# Lattice parameter c, formation energy and band gap of crystals of space group P2/c

The table below lists lattice parameter c, formation energy and band gap for 12 crystals of space group P2/c, all calculated with rev-vdW-DF2 in VASP.

```
crystal  c (Å)  formation energy (eV/atom)  band gap (eV)
PtSnSe4  6.554                      -0.382          0.000
Hg2TeO4  8.149                      -0.622          0.288
PdBrCl   6.461                      -0.536          0.424
Cu2SO4   8.350                      -0.893          0.853
Mg2SO4   8.193                      -1.671          0.978
Cd2SO4   8.366                      -1.274          1.584
ZrI4     7.047                      -1.276          1.708
Hg2SO4   8.469                      -1.041          1.844
Zn2SO4   8.151                      -1.287          2.415
ZrBr4    6.543                      -1.681          2.682
ZrCl4    6.205                      -1.984          3.482
HfCl4    6.155                      -2.001          3.841
```

Formation energy and band gap tend to move in opposite directions here: where the formation energy is higher, the band gap is mostly smaller. Hg2SO4 and Mg2SO4 don't fit this. The formation energy of Hg2SO4 is higher (-1.041 eV/atom vs. -1.671 eV/atom), but its band gap of 1.844 eV is larger than the 0.978 eV of Mg2SO4. In the series Zn2SO4 -1.287 eV/atom, Cd2SO4 -1.274 eV/atom, Hg2SO4 -1.041 eV/atom, one element moves down its group and the formation energy increases at every step. Of all crystals in the table, PtSnSe4 has the highest formation energy (-0.382 eV/atom) and HfCl4 the lowest formation energy (-2.001 eV/atom). The formation energy of Mg2SO4 (-1.671 eV/atom) is almost that of ZrBr4 (-1.681 eV/atom), while the band gap is 0.978 eV for Mg2SO4 and 2.682 eV for ZrBr4.